Computed mean nearest-neighbour distance, ionisation energy, electron affinity and band gap for a set of single layers that contain phosphorus

We begin with a table of 9 single layers that contain phosphorus. It shows the mean nearest-neighbour distance, ionisation energy, electron affinity and band gap of each crystal, calculated in GPAW 26.7.0 with PBE+D3(BJ).

| crystal | mean nearest-neighbour distance (Å) | ionisation energy (eV) | electron affinity (eV) | band gap (eV) |
|---|---|---|---|---|
| Pd3P2S8 | 2.117 | 6.4 | 4.6 | 1.783 |
| InCuP2Se6 | 2.316 | 5.0 | 4.4 | 0.614 |
| SiGe5P6 | 2.334 | 5.7 | 4.0 | 1.665 |
| AsP | 2.305 | 4.5 | 3.9 | 0.623 |
| ZnPTe3 | 2.493 | 4.8 | 4.2 | 0.559 |
| SiP2 | 2.258 | 5.4 | 4.1 | 1.285 |
| P2Se3 | 2.300 | 5.4 | 3.6 | 1.798 |
| P | 2.224 | 4.9 | 4.2 | 0.720 |
| ZnPS3 | 2.145 | 6.0 | 3.8 | 2.245 |

The table suggests an inverse connection between band gap and mean nearest-neighbour distance. Crystals with a larger band gap usually show a smaller mean nearest-neighbour distance. The trend does not hold for SiGe5P6 and AsP. Although the band gap of SiGe5P6 is larger (1.665 eV compared with 0.623 eV), its mean nearest-neighbour distance of 2.334 Å is larger than the 2.305 Å of AsP. Among these crystals, the mean nearest-neighbour distance is largest for ZnPTe3 and smallest for Pd3P2S8, with values of 2.493 Å and 2.117 Å respectively.